For 13 crystals that contain selenium we calculated the band gaps with PBEsol, using SIESTA, and the results are collected in the table below. The crystal structures had been relaxed beforehand with r2SCAN. The mean atomic mass is not a result of the calculations but follows directly from the formula.

```
crystal             mean atomic mass (u)  band gap (eV)
YAgSe2 (P3m1)                       88.7            1.7
Zn4PbTe4Se (R3m)                   105.8            0.4
La2AlFeSe6 (Fm-3m)                  83.4            0.0
CuAgP2Se2 (Pmc2_1)                  65.2            0.0
Ba2YInSe5 (Cmc2_1)                  97.0            1.2
ZrSeO (P4/nmm)                      62.1            0.7
Zn3Cd3Te4Se2 (Pm)                  100.1            0.4
K3SbSe4 (R3c)                       69.4            1.4
Cs4Te3Se3 (P1)                     115.1            0.7
ZnPtTeSe (P4/mmm)                  116.8            0.0
Zn4TeSe2S (Cm)                      72.4            1.0
Cd12Te2SeS9 (P31m)                  82.2            0.2
SeO3 (R-3c)                         31.7            0.7
```

The band gap does not follow the mean atomic mass in any evident way here. A similar mean atomic mass, 115.1 u for Cs4Te3Se3 and 116.8 u for ZnPtTeSe, does not mean a similar band gap here: the values are 0.7 eV and 0.0 eV.